### Shear modulus, effective hole mass, bulk modulus and elastic constant C11 of crystals of three elements: calculated values

For 12 crystals of three elements I computed the shear modulus, effective hole mass, bulk modulus and elastic constant C11 with HSE06 in VASP. The table gives the results.

| crystal | structure | shear modulus (GPa) | hole mass (mₑ) | bulk modulus (GPa) | C11 (GPa) |
|---|---|---|---|---|---|
| TaAgO3 | cubic perovskite | 105.8 | 1.509 | 227.5 | 467.9 |
| NbRuP | half-Heusler | 85.2 | 0.557 | 226.9 | 312.3 |
| TaIrSn | half-Heusler | 89.7 | 0.644 | 204.3 | 312.3 |
| HfIrSb | half-Heusler | 85.0 | 0.296 | 176.3 | 280.3 |
| NbRuBi | half-Heusler | 60.0 | 0.588 | 175.3 | 272.9 |
| TiIrSb | half-Heusler | 77.3 | 0.521 | 173.0 | 267.6 |
| ScInS2 | R-3m | 28.9 | 0.287 | 52.2 | 98.2 |
| Ga2SiSe | I-42d | 37.9 | 0.215 | 61.8 | 94.0 |
| ScCuS2 | R-3m | 14.0 | 0.470 | 68.2 | 89.8 |
| CsZnAs | P-6m2 | 21.7 | 0.201 | 34.8 | 88.0 |
| MgCdSe2 | P-4m2 | 16.9 | 0.420 | 49.8 | 78.2 |
| MgPbP2 | I-42d | 26.4 | 0.245 | 56.2 | 77.5 |

The effective hole mass and the bulk modulus tend to go together: a larger effective hole mass mostly comes with a higher bulk modulus. MgCdSe2 and Ga2SiSe go against this. MgCdSe2 has the larger effective hole mass of the two (0.420 mₑ against 0.215 mₑ), but its bulk modulus of 49.8 GPa is lower than the 61.8 GPa of Ga2SiSe. The effective hole mass ranges from 0.201 mₑ for CsZnAs to 1.509 mₑ for TaAgO3.